## Calculated electron affinity, ionisation energy and minimum direct gap for a set of films that contain silicon

The table below collects the electron affinity, ionisation energy and minimum direct gap of 11 films that contain silicon, all of which were calculated at the r2SCAN level with VASP. Structural relaxation preceded the calculations and was performed with LDA.

```
crystal           crystal structure                     film  electron affinity (eV)  ionisation energy (eV)  minimum direct gap (eV)
SiO2(001)                  P4_32_12                    8.6 Å                   3.880                   8.204                    4.375
MgSiO3(001)                    Pnma                    9.5 Å                   2.712                   7.000                    4.319
Si2N2O(110)                       –   14 Å, N at the surface                   2.612                   6.941                    4.506
Si5Se2O8(001)                     –   9 Å, Se at the surface                   3.996                   6.785                    2.846
Si3N4(0001)                  P6_3/m                    7.2 Å                   3.611                   5.930                    2.329
LiSi2N3(110)                 Cmc2_1                   13.7 Å                   1.564                   5.775                    4.378
Si15Sb2N18(0001)                  –   7 Å, Sb at the surface                   3.626                   5.428                    1.813
SiC(110)                zinc blende          9.2 Å, H-capped                   2.907                   5.309                    2.402
Si6SbN5O3(110)                    –  14 Å, Sb at the surface                   4.333                   5.172                    1.997
SiSn(100)                      Pmma         16.6 Å, H-capped                   3.686                   4.507                    1.012
NaAlSi(100)                  P4/nmm                    4.1 Å                   2.685                   3.261                    0.576
```

Of the crystals in the table, SiO2(001) has the highest ionisation energy, at 8.204 eV, while NaAlSi(100) has the lowest, at 3.261 eV. The data suggest that the minimum direct gap is generally larger in crystals whose ionisation energy is higher. One departure from the trend concerns SiO2(001) and Si2N2O(110). Although the ionisation energy of SiO2(001) is higher, at 8.204 eV compared with 6.941 eV, its minimum direct gap is smaller, 4.375 eV against 4.506 eV. A further exception is found in MgSiO3(001) and LiSi2N3(110): MgSiO3(001) has the higher ionisation energy (7.000 eV against 5.775 eV), yet its minimum direct gap of 4.319 eV is smaller than the 4.378 eV of LiSi2N3(110). Averaged over the 5 crystals that contain oxygen, the ionisation energy is 6.820 eV, while the other crystals average 5.035 eV.